# Calculated values for point defects in crystals that contain nitrogen, maximum shift of a host atom and outward shift of the neighbours

This memo covers 8 point defects in crystals that contain nitrogen. Their maximum shift of a host atom and outward shift of the neighbours come from LDA calculations run in the unnamed plane-wave code and are given in the table that follows.

| crystal | crystal structure | defect | max. shift of a host atom (Å) | mean outward shift of neighbours (Å) |
|---|---|---|---|---|
| Ga6As3P2N | Cm | Ga vacancy (site 2 of 6), cell of 35 atoms | 0.370 | 0.4 |
| Si5GeN8 | I-4 | Si vacancy (site 1 of 2), cell of 55 atoms | 0.239 | 0.1 |
| NbN | WC type | Nb vacancy, cell of 35 atoms | 0.158 | 0.1 |
| Ti2InN | P6_3/mmc | In-on-Ti antisite, cell of 32 atoms | 0.134 | 0.1 |
| Sc3InN4 | Pm-3m | N vacancy (next to 6 Sc), cell of 31 atoms | 0.081 | 0.1 |
| Zr2NbMoN4 | Pmm2 | Zr vacancy (site 2 of 2), cell of 31 atoms | 0.103 | 0.0 |
| MoN | P6_3/mmc | N vacancy, cell of 31 atoms | 0.055 | 0.0 |
| YIn3N4 | Pm-3m | In-on-Y antisite, cell of 32 atoms | 0.040 | 0.0 |

Sorting by outward shift of the neighbours and by maximum shift of a host atom gives broadly similar orders, since crystals with a larger outward shift of the neighbours tend to have a larger maximum shift of a host atom. When the N vacancy in Sc3InN4 and the Zr vacancy in Zr2NbMoN4 are compared, the tendency is reversed: the N vacancy in Sc3InN4 has the larger outward shift of the neighbours, 0.1 Å against 0.0 Å, yet its maximum shift of a host atom is smaller, 0.081 Å against 0.103 Å.